In MACE 0.3.16, with MACE-MPA-0, the formation energy, Debye temperature and volume per atom were calculated for 10 crystals that contain oxygen, and the table reports the results.

```
crystal        structure  formation energy (eV/atom)  elastic Debye temperature (K)  volume per atom (Å³)
SiAs2O7           P2_1/c                     -1.6269                            584                  11.3
SrO          zinc blende                     -2.7200                            237                  22.7
Th2ZrO6            P-3m1                     -3.8159                            440                  13.7
TiSi2GeN4O2           P1                     -1.4409                            547                  13.5
Zr3GeO8             Cmmm                     -3.0061                            572                  12.4
Mg4ZrSnO8          F-43m                     -2.7151                            541                  11.8
Li2ZrSiO5         P4/nmm                     -2.9018                            623                  11.3
LaLu2YO6           P-3m1                     -3.7043                            381                  15.5
NbO2              rutile                     -2.5907                            521                  12.2
LaScO3            P2_1/m                     -3.6362                            400                  16.3
```

- Where the volume per atom is larger, the Debye temperature is usually lower.
- With a volume per atom of 13.5 Å³, TiSi2GeN4O2 exceeds NbO2 (12.2 Å³) in this respect, yet the Debye temperature of TiSi2GeN4O2, 547 K, is higher than that of NbO2, 521 K.
- Among these crystals, Li2ZrSiO5 has the highest Debye temperature, at 623 K, while SrO has the lowest, at 237 K.